Calculations with rev-vdW-DF2 in VASP yield the band gap and electron affinity for 6 films with (100) faces that contain oxygen. These values make up the table. The crystal structures had been relaxed beforehand with a different method, PBE.

| crystal | crystal structure | film | band gap (eV) | electron affinity (eV) |
|---|---|---|---|---|
| HfO2(100) | P4_2/nmc | 14.4 Å | 3.640 | 2.4 |
| ZrHfO4(100) | Pmmn | 7.2 Å | 3.540 | 2.7 |
| NbCuO3(100) | C2/m | 10.2 Å | 1.389 | 4.4 |
| TiO2(100) | C2/m | 5.9 Å | 3.229 | 4.9 |
| SnSiO4(100) | Pmn2_1 | 9.0 Å | 0.277 | 6.3 |
| TiSnO4(100) | Cmmm | 10.0 Å | 0.926 | 6.8 |

As a rule, a larger electron affinity goes with a smaller band gap, though the rule need not hold for every pair. Compare TiO2(100) with NbCuO3(100). The electron affinity is 4.9 eV for TiO2(100) and 4.4 eV for NbCuO3(100). The band gap, however, is 3.229 eV for TiO2(100) and 1.389 eV for NbCuO3(100), so it is larger for TiO2(100). The band gap is largest for HfO2(100) (3.640 eV). It is smallest for SnSiO4(100) (0.277 eV).